For this screening we calculated the work function and density of states near the Fermi level of 8 sheets that contain tin using r2SCAN+rVV10 as implemented in VASP, and the results are collected in the table. Before these calculations, all structures had been relaxed with PBE+D3(BJ).

```
crystal            form  work function (eV)  DOS within 0.2 eV of the Fermi level (states/eV per atom)
ZrSnSe4        2 layers               6.137                                                        0.2
VSnSeS3        2 layers               5.911                                                        0.4
VSnSe4     single layer               5.780                                                        0.4
TiSnSe4    single layer               5.882                                                        0.2
ZrSnSe2S2  single layer               6.155                                                        0.1
ZrSnTe4        2 layers               5.388                                                        0.3
TiSnSe2S2      2 layers               6.138                                                        0.2
MoSnS4     single layer               6.068                                                        0.3
```

The density of states near the Fermi level and the work function pull in opposite directions. A higher density of states near the Fermi level usually means a smaller work function. Not every crystal fits, though. VSnSeS3 has a density of states near the Fermi level of 0.4 states/eV per atom against 0.3 states/eV per atom for ZrSnTe4, but its work function, at 5.911 eV, is larger than the 5.388 eV of ZrSnTe4.